**Calculated density, volume per atom and Young's modulus for crystals of three elements**

The table below lists 18 crystals of three elements with their density, volume per atom and Young's modulus, all calculated with LDA in the unnamed code. The volumes here come from LDA, which usually gives slightly smaller values than measurement and hence slightly higher densities.

```
crystal             density (g/cm³)  volume per atom (Å³)  Young's modulus (GPa)
Na2MgZn (P6_3/mmc)            2.386                23.606                     19
CoNiPt4 (P4/mmm)             18.686                13.299                    287
Ba4ICl7 (Pm)                  4.535                28.208                     41
Cr2Pd3Pt3 (Fmmm)             15.117                13.848                    293
LiCrO2 (C2/m)                 4.684                 8.059                    222
Nb2VB3 (I4/mmm)               6.740                11.053                    393
Sn2SeS3 (R-3m)                4.923                23.194                     67
Ti2AlMo (Heusler)             6.003                15.123                    126
In4As3P (P-43m)               5.560                26.695                     74
CoRu3Si8 (Pm-3m)              5.812                13.972                    101
Ba4I7Cl (Pm)                  5.518                36.942                     28
Na2MgCd (P6_3/mmc)            2.944                25.761                     18
Co3Ni2Si10 (C2/m)             5.162                12.331                    224
Zn5CdS6 (P3m1)                4.508                19.391                     85
FeRuSe4 (P2/m)                7.883                16.599                    242
Na2MgHg (P6_3/mmc)            4.566                24.630                     20
W2MoSn6 (C222)               11.582                18.733                    206
Ta2AsP (Imm2)                12.199                15.919                    300
```

There is a general tendency for the Young's modulus to be higher in crystals whose density is higher. An exception appears with In4As3P and LiCrO2. The Young's modulus of In4As3P is lower (74 GPa, against 222 GPa for LiCrO2), even though In4As3P has the higher density (5.560 g/cm³, against 4.684 g/cm³). The highest Young's modulus in the table belongs to Nb2VB3 (393 GPa). The lowest Young's modulus belongs to Na2MgCd (18 GPa). The mean Young's modulus is 19 GPa among the 3 crystals that contain sodium and 179 GPa among the rest. For Na2MgZn 19 GPa, Na2MgCd 18 GPa, Na2MgHg 20 GPa, which differ only in one element from the same group, there is no consistent rise or fall in the Young's modulus.